Calculated volume per atom and minimum direct gap of crystals of three elements

For 11 crystals of three elements, the table gives volume per atom and minimum direct gap. The values come from RPBE calculations run in ABINIT 10.8.3. RPBE tends to overestimate volumes slightly, and the densities it gives are therefore slightly too low.

| crystal | volume per atom (Å³) | minimum direct gap (eV) |
|---|---|---|
| SrMgF4 (P4/mmm) | 14.1 | 5.98 |
| YTaO4 (P-4m2) | 12.0 | 2.89 |
| Mg2SeS (P3m1) | 25.7 | 2.84 |
| GaAlN2 (P-4m2) | 11.5 | 2.51 |
| SrMgBr4 (P4/mmm) | 32.0 | 2.10 |
| TiPtSi (half-Heusler) | 17.4 | 1.76 |
| ScAlN2 (P-6m2) | 12.0 | 1.68 |
| Al2AsP (P-4m2) | 22.6 | 1.61 |
| ScInN2 (P3m1) | 15.7 | 1.34 |
| B2PN (P3m1) | 8.9 | 0.98 |
| YAlN2 (P-6m2) | 14.4 | 0.28 |

Volume per atom does not follow minimum direct gap in any clear way here. Similar minimum direct gaps (2.89 eV for YTaO4, 2.84 eV for Mg2SeS) do not bring similar volumes per atom here: 12.0 Å³ against 25.7 Å³.